We calculated the surface energy and density of states near the Fermi level of 16 films that contain titanium with PBEsol in GPAW 26.7.0, and the results are listed below.

```json
[
  {"crystal": "Ti2CN(010)", "crystal structure": "Pmmn", "film": "8.5 Å", "surface energy (J/m²)": 1.61, "DOS within 0.2 eV of the Fermi level (states/eV per atom)": 0.212},
  {"crystal": "HfTiCN(110)", "crystal structure": "P4/mmm", "film": "4.5 Å", "surface energy (J/m²)": 1.73, "DOS within 0.2 eV of the Fermi level (states/eV per atom)": 0.328},
  {"crystal": "Ti3CN2(010)", "crystal structure": "C2/c", "film": "9.0 Å", "surface energy (J/m²)": 3.56, "DOS within 0.2 eV of the Fermi level (states/eV per atom)": 0.452},
  {"crystal": "TiTaSi3Ge(100)", "crystal structure": "C2", "film": "4.2 Å", "surface energy (J/m²)": 1.74, "DOS within 0.2 eV of the Fermi level (states/eV per atom)": 0.467},
  {"crystal": "HfTiSi4(110)", "crystal structure": "F222", "film": "6.3 Å", "surface energy (J/m²)": 2.35, "DOS within 0.2 eV of the Fermi level (states/eV per atom)": 0.531},
  {"crystal": "TiO(100)", "crystal structure": "C2/m", "film": "16.7 Å", "surface energy (J/m²)": 2.27, "DOS within 0.2 eV of the Fermi level (states/eV per atom)": 0.543},
  {"crystal": "TiNiSi(100)", "crystal structure": "Pnma", "film": "12.2 Å", "surface energy (J/m²)": 2.94, "DOS within 0.2 eV of the Fermi level (states/eV per atom)": 0.566},
  {"crystal": "TiTaAl4(010)", "crystal structure": "Amm2", "film": "5.8 Å", "surface energy (J/m²)": 1.97, "DOS within 0.2 eV of the Fermi level (states/eV per atom)": 0.625},
  {"crystal": "TiNbSi2(010)", "crystal structure": "Immm", "film": "8.9 Å", "surface energy (J/m²)": 1.50, "DOS within 0.2 eV of the Fermi level (states/eV per atom)": 0.645},
  {"crystal": "TiB(001)", "crystal structure": "Pnma", "film": "9.1 Å", "surface energy (J/m²)": 3.40, "DOS within 0.2 eV of the Fermi level (states/eV per atom)": 0.725},
  {"crystal": "TiGeSb(100)", "crystal structure": "P4/nmm", "film": "7.4 Å", "surface energy (J/m²)": 1.44, "DOS within 0.2 eV of the Fermi level (states/eV per atom)": 0.750},
  {"crystal": "TiAg2Au(110)", "crystal structure": "P4/mmm", "film": "4.8 Å", "surface energy (J/m²)": 1.15, "DOS within 0.2 eV of the Fermi level (states/eV per atom)": 0.755},
  {"crystal": "TiTaSi2(100)", "crystal structure": "Immm", "film": "5.3 Å", "surface energy (J/m²)": 2.22, "DOS within 0.2 eV of the Fermi level (states/eV per atom)": 0.789},
  {"crystal": "TiSe(100)", "crystal structure": "Pnma", "film": "9.6 Å", "surface energy (J/m²)": 1.41, "DOS within 0.2 eV of the Fermi level (states/eV per atom)": 0.802},
  {"crystal": "TiTa(100)", "crystal structure": "Cmmm", "film": "6.5 Å", "surface energy (J/m²)": 2.28, "DOS within 0.2 eV of the Fermi level (states/eV per atom)": 1.383},
  {"crystal": "HfTi2(11-20)", "crystal structure": "P-6m2", "film": "4.7 Å", "surface energy (J/m²)": 1.93, "DOS within 0.2 eV of the Fermi level (states/eV per atom)": 1.936}
]
```

Knowing the density of states near the Fermi level of a crystal here tells you little about its surface energy. Looking down the surface energy column, the largest value belongs to Ti3CN2(010) (3.56 J/m²) and the smallest to TiAg2Au(110) (1.15 J/m²).